### Calculated density, lattice parameter a and band gap for a set of crystals of space group Fm-3m that contain bromine

The table lists the density, lattice parameter a and band gap of 13 crystals of space group Fm-3m that contain bromine, calculated at the PBEsol level with VASP 6.6.1. The mean atomic mass is fixed by the chemical formula and therefore does not depend on the calculations. The band gaps reported here, being computed with PBEsol, are likely to be smaller than measured ones.

| crystal | density (g/cm³) | mean atomic mass (u) | a (Å) | band gap (eV) |
|---|---|---|---|---|
| Cs2AuAsBr6 | 5.40 | 102 | 10.7768 | 0.0 |
| K2AgWBr6 | 4.78 | 85 | 10.5683 | 0.0 |
| Rb2InAgBr6 | 4.53 | 87 | 10.8591 | 0.0 |
| Rb2SbBr6 | 4.29 | 86 | 10.6159 | 0.0 |
| Cs2InSbBr6 | 4.28 | 98 | 11.5045 | 0.0 |
| In6Br3N | 4.96 | 94 | 10.8063 | 0.0 |
| Cs2InBiBr6 | 4.48 | 107 | 11.6563 | 0.3 |
| K2TlSbBr6 | 3.76 | 88 | 11.6027 | 0.7 |
| Tl2SnBr6 | 6.03 | 112 | 10.3534 | 0.9 |
| Cs2PtBr6 | 5.22 | 104 | 10.6187 | 1.3 |
| Cs2TeBr6 | 4.52 | 97 | 10.8684 | 1.9 |
| Cs2YAgBr6 | 4.58 | 94 | 11.0950 | 3.1 |
| Cs3ScBr6 | 3.66 | 92 | 11.8818 | 3.4 |

The lattice parameter a generally runs counter to the density, being smaller in crystals whose density is higher. A counterexample is given by Cs2YAgBr6 and Rb2SbBr6. With a density of 4.58 g/cm³, Cs2YAgBr6 exceeds Rb2SbBr6 (4.29 g/cm³) in this respect, but its lattice parameter a, 11.0950 Å, is larger than the 10.6159 Å found for Rb2SbBr6. The lattice parameter a ranges from 10.3534 Å for Tl2SnBr6 to 11.8818 Å for Cs3ScBr6.